Films with (001) faces: work function and surface energy

The work function and surface energy given here for 17 films with (001) faces are computed values. They come from PBE calculations carried out with ABINIT.

```
crystal       crystal structure    film  work function (eV)  surface energy (J/m²)
Ta(001)                     bcc   8.3 Å                 3.8                    2.5
WSi2(001)                I4/mmm  15.7 Å                 4.5                    2.5
MoSi2(001)               I4/mmm  15.7 Å                 4.5                    2.3
TaW2Si6(001)               Fmmm  13.8 Å                 4.4                    2.3
W2MoSi6(001)               C222   6.6 Å                 4.3                    2.1
WMo2Si6(001)               C222   6.6 Å                 4.3                    2.0
ReP3(001)                  Pnma   5.2 Å                 5.1                    1.7
TiSi2(001)                 Cmcm   3.6 Å                 4.3                    1.7
PtSi(001)                  Pnma  12.0 Å                 4.7                    1.4
ZrN(001)              rock salt  13.8 Å                 2.4                    1.3
MoO2(001)              P4_2/mnm   8.0 Å                 4.0                    1.2
VO2(001)               P4_2/mnm   5.7 Å                 4.8                    1.0
GaN(001)              rock salt   6.4 Å                 4.7                    0.8
ScP(001)              rock salt  13.3 Å                 4.4                    0.7
Sr(001)                     fcc  18.0 Å                 2.5                    0.3
V4GaS8(001)               F-43m   9.8 Å                 5.1                    0.3
Te(001)                   Pm-3m  16.0 Å                 4.6                    0.2
```

The 7 crystals that contain silicon have a mean surface energy of 2.0 J/m². For the others, the mean is 1.0 J/m². The data give no sign of a systematic connection between surface energy and work function.